**Calculated density, Debye temperature and bulk modulus for crystals that contain silicon**

I calculated the density, Debye temperature and bulk modulus of 11 crystals that contain silicon with MACE-MPA-0, using MACE 0.3.16, and collected the results in the following table. No calculation was needed for the mean atomic mass, as it was obtained from the formula of each crystal.

| crystal | density (g/cm³) | elastic Debye temperature (K) | bulk modulus (GPa) | mean atomic mass (u) |
|---|---|---|---|---|
| Ni3PtSi2Ge2 (Pm) | 8.667 | 378 | 144.73 | 71.57 |
| Ti4Ni2PdPtSi4 (Pm) | 7.082 | 473 | 166.82 | 60.22 |
| WSi2 (I4/mmm) | 9.833 | 628 | 311.50 | 80.00 |
| Zn4Si3GeN8 (P1) | 5.037 | 682 | 185.43 | 33.15 |
| NiPtSi (P3m1) | 11.340 | 280 | 165.94 | 93.95 |
| CaMgSiCO6 (R3) | 2.771 | 489 | 77.42 | 20.05 |
| Si7GeC8 (R3m) | 3.525 | 980 | 209.56 | 22.83 |
| Ti5NiSi2B (Amm2) | 4.864 | 588 | 150.23 | 40.56 |
| ZrSi4Ge4C (Imm2) | 4.172 | 287 | 75.74 | 50.61 |
| Ni4SiGe3 (I4mm) | 7.793 | 336 | 141.40 | 60.09 |
| RuSi (P2_13) | 8.148 | 527 | 195.16 | 64.58 |

I found that a higher Debye temperature usually went together with a higher bulk modulus. This did not hold for CaMgSiCO6 and NiPtSi. The Debye temperature of CaMgSiCO6 was higher, 489 K against 280 K, yet its bulk modulus was lower, 77.42 GPa against 165.94 GPa.

For the 5 crystals that contain nickel, the mean Debye temperature came to 411 K, compared with 599 K for all the others. Si7GeC8 came out with the highest Debye temperature, 980 K, and NiPtSi with the lowest Debye temperature, 280 K.